Effective electron mass, volume per atom and density of crystals that contain lead

The table lists effective electron mass, volume per atom and density for 11 crystals that contain lead. All values were calculated with PBE in CP2K.

| crystal | structure | electron mass (mₑ) | volume per atom (Å³) | density (g/cm³) |
|---|---|---|---|---|
| SrMgMoPbO6 | I-4 | 1.255 | 13.026 | 6.5 |
| BaZr3Pb2O9 | Amm2 | 0.752 | 15.161 | 7.1 |
| Ti2SnPb3O9 | P4/mmm | 0.733 | 13.095 | 8.3 |
| BaSn2PbO6 | I-42m | 0.586 | 14.730 | 7.6 |
| PbZrO3 | I4/m | 0.418 | 17.909 | 6.4 |
| Au2PbS3 | Cc | 0.383 | 35.044 | 5.5 |
| Sr2TiPbO6 | I4/m | 0.378 | 13.761 | 6.4 |
| HfSnPb2O6 | R3m | 0.351 | 14.457 | 9.3 |
| CdPbSe2 | P-4m2 | 0.301 | 35.365 | 5.6 |
| CsPbI2Br | P4/mmm | 0.175 | 50.143 | 4.5 |
| Rb2SnPbI6 | P4/mmm | 0.141 | 51.693 | 4.0 |

The trend is negative. A larger volume per atom usually comes with a smaller effective electron mass. BaZr3Pb2O9 goes against this trend. Its volume per atom is larger than that of Sr2TiPbO6, 15.161 Å³ against 13.761 Å³. Yet its effective electron mass is larger, 0.752 mₑ against 0.378 mₑ.